Using MACE with MACE-MPA-0+D3(BJ), we computed the mean nearest-neighbour distance and surface energy of 6 films with (110) faces that contain phosphorus. The results are listed in the table.

```
crystal       crystal structure    film  mean nearest-neighbour distance (Å)  surface energy (J/m²)
BP(110)             zinc blende  11.2 Å                                1.906                    2.2
AlP(110)            zinc blende   7.7 Å                                2.322                    1.1
GaP(110)            zinc blende   5.8 Å                                2.326                    1.0
NbP(110)                 I4_1md   4.7 Å                                2.464                    2.5
InP(110)            zinc blende   4.2 Å                                2.500                    0.7
SrCaPCl(110)             P4/mmm  12.1 Å                                2.866                    0.5
```

The surface energy ranged from 0.5 J/m² for SrCaPCl(110) to 2.5 J/m² for NbP(110). Crystals with a larger mean nearest-neighbour distance tended to have a lower surface energy. An exception to this was NbP(110): its mean nearest-neighbour distance (2.464 Å) was larger than that of AlP(110) (2.322 Å), but its surface energy (2.5 J/m²) was higher than that of AlP(110) (1.1 J/m²). NbP(110) and InP(110) had almost the same mean nearest-neighbour distance (2.464 Å and 2.500 Å), but their surface energy differed clearly, at 2.5 J/m² and 0.7 J/m².